### Calculated maximum atomic spin moment and gap between filled and empty levels of point defects in crystals that contain oxygen

For 12 point defects in crystals that contain oxygen, the maximum atomic spin moment and gap between filled and empty levels below were calculated with PBEsol+U using VASP. Geometries come from a prior relaxation with r2SCAN.

```
crystal          crystal structure                                      defect  max. spin moment of an atom (μB)  gap between filled and empty levels (eV)
TaInO4                        P2/c                                      25% Zn                               0.1                                     0.000
YGaO3                       P6_3cm                  Zn-doped, cell of 30 atoms                               0.1                                     0.000
TiO2                      I4_1/amd                  La-doped, cell of 30 atoms                               0.2                                     0.000
PbTiO3                        P4mm                   V-doped, cell of 40 atoms                               1.0                                     2.043
BiVO4                       I4_1/a                                    12.5% Cl                               1.0                                     1.769
HfVO4                       Pmn2_1                  Bi-doped, cell of 24 atoms                               1.1                                     1.145
MgNiO3                         R-3            H interstitial, cell of 41 atoms                               1.1                                     1.212
GeNi2O4                     spinel                  Cl-doped, cell of 56 atoms                               1.8                                     0.000
SrTiO3                      I4/mcm                  Mn-doped, cell of 40 atoms                               3.0                                     1.338
Cu2O                         Pn-3m                  Cr-doped, cell of 24 atoms                               3.9                                     0.000
MgMnO2                        C2/m                  Cr-doped, cell of 32 atoms                               4.6                                     0.673
Li4Nb3Mn3Te2O16                 Cm  Li vacancy (site 2 of 4), cell of 27 atoms                               4.6                                     1.022
```

Knowing the gap between filled and empty levels says little here about the maximum atomic spin moment.